### Data for crystals of space group P-1: band gap and formation energy

The table lists the band gap and formation energy of 17 crystals of space group P-1, calculated with PBE+D3(BJ) in GPAW 26.7.0. The mean atomic mass is not a calculated result. It follows from the chemical formula.

```
crystal        band gap (eV)  formation energy (eV/atom)  mean atomic mass (u)
In4P3Cl3                0.00                      -0.438                    66
PtSeS                   0.00                      -0.410                   102
AgSbCl4                 0.00                      -0.603                    62
Sb4Te3Se3               0.00                      -0.177                   111
InSbTe3                 0.00                      -0.186                   124
AgAsCl4                 0.00                      -0.456                    54
Sb2As2Te3SeS2           0.22                      -0.132                    92
MnS2                    0.24                      -0.689                    40
LiAgAu2Br8              0.26                      -0.611                    96
Sn3Se4S2                0.58                      -0.433                    82
Re3Te2Se2Br             0.61                      -0.306                   131
MnReS4                  0.66                      -0.676                    62
SbI3Cl8                 0.91                      -0.644                    66
SbI3F8                  1.54                      -1.681                    55
SbI3Cl2F6               1.57                      -1.390                    57
BiPF10                  1.98                      -2.108                    36
HfTiCl8                 2.44                      -1.818                    51
```

The table shows a broad positive relation between mean atomic mass and formation energy: a higher mean atomic mass usually accompanies a higher formation energy. Counter to this, MnReS4 combines a higher mean atomic mass than AgAsCl4 (62 u against 54 u) with a lower formation energy (-0.676 eV/atom against -0.456 eV/atom). AgAsCl4 and SbI3F8 have almost the same mean atomic mass (54 u and 55 u) but clearly different formation energy (-0.456 eV/atom and -1.681 eV/atom).